VASP was used with LDA to calculate change in volume per atom and distance to the site's neighbours. The calculations cover 12 germanium-doped crystals. The table below gives the results.

```
crystal     crystal structure                      defect  change in volume (%)  mean distance to neighbours (Å)
V3Bi3N8                    Pm  Ge-doped, cell of 28 atoms                -5.573                           1.8672
ScGaIn4N6                P3m1  Ge-doped, cell of 36 atoms                -1.578                           1.8848
Si5Sn                    C2/m  Ge-doped, cell of 36 atoms                -1.308                           2.3856
SiO2                 P4_12_12  Ge-doped, cell of 24 atoms                -0.892                           1.7280
Mg2C             antifluorite  Ge-doped, cell of 48 atoms                -0.455                           2.1608
YAlGaN3                    Cm  Ge-doped, cell of 36 atoms                -0.376                           1.8576
TiMoSi2                  Pmm2  Ge-doped, cell of 32 atoms                 0.456                           2.7565
Al3Rh2Ir                 Cmmm  Ge-doped, cell of 24 atoms                 0.522                           2.5501
Al2In2As3P                R3m  Ge-doped, cell of 32 atoms                 0.694                           2.5205
GaInAg2Te4                I-4  Ge-doped, cell of 32 atoms                 0.844                           2.7047
Mg3P2                    Ia-3  Ge-doped, cell of 40 atoms                 0.884                           2.6256
AlGaInAs3                Pmm2  Ge-doped, cell of 24 atoms                 1.297                           2.4870
```

In this table, a larger change in volume per atom tends to go with a larger distance to the site's neighbours. The tendency has exceptions. Ge-doped AlGaInAs3 and Ge-doped TiMoSi2 are an example of an exception. Although the change in volume per atom of Ge-doped AlGaInAs3 is larger, at 1.297 % against 0.456 %, its distance to the site's neighbours is smaller, at 2.4870 Å against 2.7565 Å. Consider the 3 crystals that contain nitrogen. Their distance to the site's neighbours averages 1.8699 Å. The remaining crystals average 2.4354 Å. The distance to the site's neighbours is largest for Ge-doped TiMoSi2 (2.7565 Å) and smallest for Ge-doped SiO2 (1.7280 Å).